Table of density and mean nearest-neighbour distance for crystals that contain tin

We calculate the density and mean nearest-neighbour distance of 7 crystals that contain tin with PBE+D3(BJ), using CP2K 2026.2, and collect the results below. The calculations do not produce the mean atomic mass. The formula determines it.

| crystal | structure | density (g/cm³) | mean atomic mass (u) | mean nearest-neighbour distance (Å) |
|---|---|---|---|---|
| SnSb | rock salt | 6.92 | 120 | 3.0673 |
| MgSnO2 | P2_1/m | 4.43 | 44 | 2.0645 |
| SnS2 | I-42d | 3.84 | 61 | 2.4367 |
| CsSnIBr2 | Amm2 | 4.20 | 108 | 3.2000 |
| CdSnO3 | Cm | 7.10 | 56 | 2.1087 |
| SnSeS | Cm | 5.28 | 77 | 2.6594 |
| SnO2 | P6_222 | 3.63 | 50 | 1.9556 |

A larger mean nearest-neighbour distance usually goes with a higher mean atomic mass in this set. Compare MgSnO2 and SnO2. The mean nearest-neighbour distance of MgSnO2 is larger, 2.0645 Å against 1.9556 Å, yet its mean atomic mass of 44 u is lower than the 50 u of SnO2. The mean nearest-neighbour distance ranges from 1.9556 Å for SnO2 up to 3.2000 Å for CsSnIBr2.